Films that contain hafnium: calculated mean nearest-neighbour distance and surface energy

Calculations with PBE, carried out in VASP, provide the mean nearest-neighbour distance and surface energy of the 8 films that contain hafnium listed below.

| crystal | crystal structure | film | mean nearest-neighbour distance (Å) | surface energy (J/m²) |
|---|---|---|---|---|
| ZrHfSe4(11-20) | R-3m | 10.0 Å | 2.634 | −0.3 |
| ZrHfS4(100) | I-4m2 | 10.1 Å | 2.440 | 0.2 |
| HfCdO3(001) | C2/m | 21.2 Å | 2.070 | 0.8 |
| ZrHfO4(100) | Pmmn | 7.2 Å | 2.020 | 0.9 |
| ZrHfWN3(010) | Imm2 | 6.7 Å | 2.175 | 1.4 |
| ZrHf(11-20) | WC type | 9.7 Å | 3.043 | 1.7 |
| Hf2TiCN2(10-10) | P-3m1 | 11.0 Å | 2.117 | 2.7 |
| HfNb2C3(100) | C2/m | 9.6 Å | 2.185 | 3.2 |

At 3.2 J/m², the surface energy of HfNb2C3(100) is the highest in this set. That of ZrHfSe4(11-20), at −0.3 J/m², is the lowest. From these data, no systematic connection between surface energy and mean nearest-neighbour distance can be identified. Separating the 5 crystals that contain zirconium from the rest gives mean surface energies of 0.8 J/m² and 2.2 J/m², respectively.